## Table: maximum atomic spin moment, band gap on the k-point mesh and formation energy of crystals that contain bismuth

Listed below are the maximum atomic spin moment, band gap on the k-point mesh and formation energy of 14 crystals that contain bismuth, as calculated with PBE+U in VASP. Gaps under 0.1 eV are given as zero.

| crystal | structure | max. spin moment of an atom (μB) | gap on the k-point mesh (eV) | formation energy (eV/atom) |
|---|---|---|---|---|
| Gd2Cd3Bi4 | Cmce | 7.00 | 0.00 | −0.24 |
| Gd4ZrNiBi9 | P2/c | 6.94 | 0.00 | −0.41 |
| Gd2Pd2Bi | P4/mbm | 6.96 | 0.00 | −0.84 |
| Fe2CoBiO6 | P2_1/c | 4.18 | 0.70 | −1.40 |
| SrNi2Bi2O8 | R-3 | 1.76 | 0.28 | −1.44 |
| Cr2Cu2Bi2O9 | P2_1/c | 1.97 | 0.55 | −1.52 |
| Fe2NiBi3O9 | C2/m | 4.21 | 0.00 | −1.52 |
| K2Co2Bi2O7 | C2/m | 2.94 | 1.29 | −1.53 |
| Mn6CrBiO12 | Cm | 4.00 | 0.00 | −1.94 |
| Ca2Mn2Bi6O13 | Pm | 4.63 | 1.69 | −1.96 |
| ScFe2BiO6 | R3 | 4.23 | 2.30 | −2.22 |
| Co3BiF12 | Im-3m | 3.27 | 1.27 | −2.28 |
| Mg2CrBiO6 | Cmcm | 1.02 | 0.68 | −2.28 |
| Ca3CoBiO6 | R-3c | 0.00 | 1.73 | −2.44 |

The 3 crystals that contain gadolinium have a mean band gap on the k-point mesh of 0.00 eV, while the others average 0.95 eV. In most cases, the crystal with the larger band gap on the k-point mesh has the lower formation energy. Fe2CoBiO6 and Mn6CrBiO12 go against this tendency. With a band gap on the k-point mesh of 0.70 eV, Fe2CoBiO6 is above Mn6CrBiO12 (0.00 eV), while the formation energy of Fe2CoBiO6, −1.40 eV/atom, is higher than that of Mn6CrBiO12, −1.94 eV/atom. A further case that runs against the tendency: K2Co2Bi2O7 has a larger band gap on the k-point mesh than Mg2CrBiO6 (1.29 eV and 0.68 eV), and still its formation energy is higher, at −1.53 eV/atom compared with −2.28 eV/atom for Mg2CrBiO6.